**On the lattice parameter a and shear modulus of crystals of space group R32**

Calculations with GFN1-xTB in tblite yield the lattice parameter a and shear modulus for 6 crystals of space group R32. These values make up the table.

```
crystal,a (Å),shear modulus (GPa)
B3PN2,4.42,39
B6PN5,4.57,74
TaRu11,4.73,151
NbRu11,4.76,140
Ru11W,4.76,144
ScGa3O6,5.05,37
```

Among these crystals, TaRu11 reaches the highest shear modulus. The crystal with the lowest shear modulus is ScGa3O6. Sorting the crystals by lattice parameter a leaves their shear moduli without a recognizable pattern. Averaged over the 3 crystals that contain ruthenium, the shear modulus is 145 GPa. For the remaining crystals the mean is 50 GPa.